**Calculated longitudinal speed of sound and Poisson's ratio for crystals that contain niobium**

Here you will find calculated values of the longitudinal speed of sound and Poisson's ratio for 9 crystals that contain niobium. The calculations were done with PET-MAD-S 1.6 in UPET. The column with the mean atomic mass is derived from the formula of each crystal rather than calculated.

| crystal | mean atomic mass (u) | longitudinal speed of sound (km/s) | Poisson's ratio |
|---|---|---|---|
| TaNb3N5 (Cm) | 58.9 | 7.08 | 0.28 |
| TaNbW2S5O3 (Cm) | 70.8 | 5.94 | 0.32 |
| TaNbCN (Imm2) | 75.0 | 6.49 | 0.25 |
| TaNb2W3C5 (Cm) | 88.9 | 5.93 | 0.28 |
| TaNb2Ge6 (C222) | 89.2 | 5.65 | 0.17 |
| Ta4NbP5 (P-6m2) | 97.2 | 5.54 | 0.22 |
| HfNbGe2 (P4/mmm) | 104.2 | 4.82 | 0.33 |
| Nb4WMo3 (I4/mmm) | 105.4 | 4.70 | 0.32 |
| Ta2NbRu4W (P4mm) | 130.4 | 4.45 | 0.40 |

- The longitudinal speed of sound ranges from 4.45 km/s for Ta2NbRu4W to 7.08 km/s for TaNb3N5.
- As a general tendency, the longitudinal speed of sound is lower where the mean atomic mass is higher.
- TaNbCN and TaNbW2S5O3 go against this tendency. The mean atomic mass of TaNbCN (75.0 u) is higher than that of TaNbW2S5O3 (70.8 u), yet its longitudinal speed of sound (6.49 km/s) is higher than the longitudinal speed of sound of TaNbW2S5O3 (5.94 km/s).